# Calculated maximum gap near the Fermi level, defect formation energy and maximum atomic spin moment of point defects in crystals that contain oxygen

For this exercise we computed the maximum gap near the Fermi level, defect formation energy and maximum atomic spin moment of 7 point defects in crystals that contain oxygen with PBEsol, using Quantum ESPRESSO 7.5, and collected the results in the following table.

| crystal | crystal structure | defect | max. gap near the Fermi level (eV) | defect formation energy (eV) | max. spin moment of an atom (μB) |
|---|---|---|---|---|---|
| Zn2GeSnO6 | R3 | Ge vacancy, cell of 39 atoms | 1.5 | 10.68 | 0.320 |
| NiP2O6 | P-31m | H interstitial, cell of 28 atoms | 1.7 | 0.70 | 1.440 |
| LaYTa2O8 | C2 | Cu interstitial, cell of 25 atoms | 1.8 | 4.11 | 0.058 |
| LiTaO3 | R-3 | Ta interstitial, cell of 41 atoms | 2.3 | 3.52 | 0.065 |
| Al2GaInO6 | R3 | In vacancy, cell of 39 atoms | 3.0 | 7.99 | 0.404 |
| Mg2ZrO4 | Imma | Zr vacancy, cell of 27 atoms | 3.2 | 15.91 | 0.657 |
| BeSO4 | I-4 | Be vacancy, cell of 29 atoms | 6.2 | 9.30 | 0.247 |

Of all the crystals here, the H interstitial in NiP2O6 has the largest maximum atomic spin moment (1.440 μB), while the Cu interstitial in LaYTa2O8 has the smallest (0.058 μB). A plot of the maximum atomic spin moment against the defect formation energy would show the points scattered without a clear trend.